## Elastic constant C44, transverse speed of sound and longitudinal speed of sound computed for crystals that contain niobium

Below are the elastic constant C44, transverse speed of sound and longitudinal speed of sound of 14 crystals that contain niobium. The calculations used PET-MAD-S 1.6 as implemented in UPET.

| crystal | C44 (GPa) | transverse speed of sound (km/s) | longitudinal speed of sound (km/s) |
|---|---|---|---|
| NbSi3C4 (P3m1) | 85.0 | 5.562 | 9.56 |
| Nb2Mo2Si7Ge (P4mm) | 189.7 | 5.022 | 7.76 |
| TiNb2C3 (P-3m1) | 193.6 | 4.888 | 8.19 |
| Sc2TaNbN4 (P-6m2) | 184.2 | 4.793 | 7.84 |
| NbInSi2O8 (I-4m2) | 92.7 | 4.370 | 8.33 |
| HfNb3N4 (P-6m2) | 169.5 | 4.310 | 7.08 |
| TiNb3WC5 (R3m) | 194.2 | 4.149 | 7.30 |
| ZrNb2CN2 (I4/mmm) | 99.9 | 4.098 | 7.33 |
| TaNb2C3 (P-3m1) | 184.0 | 3.625 | 6.45 |
| Zr2HfNb2N5 (R3m) | 159.1 | 3.596 | 6.52 |
| NbV3Rh12 (Im-3m) | 172.2 | 3.498 | 6.13 |
| Zr2Nb3N5 (R-3m) | 160.3 | 3.491 | 6.79 |
| Nb2SeS (P-6m2) | 148.3 | 3.393 | 5.92 |
| Nb3Mo2N5 (R-3m) | 126.2 | 2.238 | 6.09 |

Of all entries, NbSi3C4 has the highest longitudinal speed of sound (9.56 km/s) and Nb2SeS the lowest longitudinal speed of sound (5.92 km/s). Compared pair by pair, the crystal whose longitudinal speed of sound is higher usually has the higher transverse speed of sound too. NbInSi2O8 and Nb2Mo2Si7Ge run counter to this tendency. The longitudinal speed of sound of NbInSi2O8 (8.33 km/s) exceeds that of Nb2Mo2Si7Ge (7.76 km/s), whereas the transverse speed of sound of NbInSi2O8 (4.370 km/s) is lower than that of Nb2Mo2Si7Ge (5.022 km/s). The 3 crystals that contain silicon have a mean longitudinal speed of sound of 8.55 km/s, the others a mean of 6.88 km/s.